# Formation energy, density of states near the Fermi level and volume per atom of crystals that contain silicon

We ran PBE calculations in Quantum ESPRESSO for 10 crystals that contain silicon. The table shows the resulting formation energy, density of states near the Fermi level and volume per atom. Expect slightly low densities: PBE usually gives slightly larger volumes than measured. Some of these crystals exist only on paper. The calculations do not show whether they can all be made.

| crystal | structure | formation energy (eV/atom) | DOS within 0.2 eV of the Fermi level (states/eV per atom) | volume per atom (Å³) |
|---|---|---|---|---|
| SiSn3 | R3m | 0.1187 | 0.09 | 32.292 |
| SiPb3 | R3m | 0.3955 | 0.30 | 37.293 |
| Zr2TiVSi4 | Pmm2 | −0.4351 | 0.57 | 15.951 |
| SiSn | Pmma | 0.1624 | 0.15 | 27.545 |
| YFe2ReSi2 | Cmmm | −0.4458 | 0.84 | 14.973 |
| Co3PdSi4 | R3 | −0.4641 | 0.44 | 11.712 |
| ZrHfSi2 | Pmc2_1 | −0.8763 | 0.25 | 17.455 |
| HfTiSi4 | F222 | −0.5040 | 0.35 | 15.279 |
| Ti3TaSi3Ge | Pm | −0.6226 | 0.56 | 15.328 |
| ZrCoSi2 | P4/mmm | −0.3781 | 0.64 | 14.327 |

Of all crystals here, YFe2ReSi2 has the highest density of states near the Fermi level (0.84 states/eV per atom) and SiSn3 the lowest density of states near the Fermi level (0.09 states/eV per atom). In most cases, the crystal with the higher density of states near the Fermi level has the smaller volume per atom. SiPb3 is an exception. Its density of states near the Fermi level is higher than that of SiSn (0.30 states/eV per atom against 0.15 states/eV per atom), but its volume per atom is larger (37.293 Å³ against 27.545 Å³).